### Comparing mean nearest-neighbour distance and density across crystals that contain phosphorus

The table below lists the mean nearest-neighbour distance and density of 10 crystals that contain phosphorus, and every value in it was calculated with r2SCAN in VASP.

| crystal | structure | mean nearest-neighbour distance (Å) | density (g/cm³) |
|---|---|---|---|
| Mg3Ni3P4 | P-43m | 2.34 | 3.856 |
| Ta3Nb5P8 | P3m1 | 2.54 | 8.181 |
| In2PN | P-3m1 | 2.50 | 6.794 |
| WP2 | I4/mcm | 2.34 | 9.333 |
| In2B3P2N3 | Cm | 1.76 | 5.171 |
| Al3GaSbAs2P | Pm | 2.44 | 3.964 |
| MgCuPCl | P4/mmm | 2.43 | 3.694 |
| AlGaIn2P4 | P-42m | 2.42 | 4.083 |
| Ga4PN3 | Cm | 1.83 | 5.290 |
| B4AsP3 | Amm2 | 1.97 | 3.610 |

Sorting the table by mean nearest-neighbour distance leaves the values of density in no recognisable order, so the two appear unrelated in this set. Reading down the column, we find that the density is highest for WP2, at 9.333 g/cm³, and lowest for B4AsP3, at 3.610 g/cm³.

Keep in mind that this kind of calculation does not show whether all of these crystals can be made. Some of them are known only from theory.